Using UPET and PET-MAD-S 1.6, we determined the surface energy and mean nearest-neighbour distance of 14 films that contain titanium. The table summarizes these results.

```
crystal,crystal structure,film,surface energy (J/m²),mean nearest-neighbour distance (Å)
TiNbCN(11-20),R3m,7.7 Å,3.2,2.08
Ti2ZnSi(110),Pmmm,8.9 Å,1.8,2.67
HfTiN2(010),C2/m,4.6 Å,3.2,2.11
Ti3MoSi2C6(100),C2,14.5 Å,1.8,1.92
TiWC(11-20),P3m1,4.5 Å,3.6,2.04
HfTiSi2(100),Pmn2_1,5.5 Å,2.0,2.49
Ti4Al5Ag(110),P4/mmm,6.0 Å,1.7,2.77
TiIrSi2(100),Pmn2_1,5.9 Å,1.6,2.47
Ti2N(100),rutile,9.9 Å,2.9,2.05
HfTi4N5(001),Immm,7.6 Å,3.1,2.03
Ti3Sn(001),Cmcm,4.7 Å,1.7,2.77
Hf2TiC3(10-10),P-3m1,11.1 Å,4.1,2.15
HfTi2N3(001),Immm,18.5 Å,3.0,2.11
TiO2(001),P4_2/mnm,5.9 Å,1.3,1.79
```

We found no systematic connection between the surface energy and the mean nearest-neighbour distance here.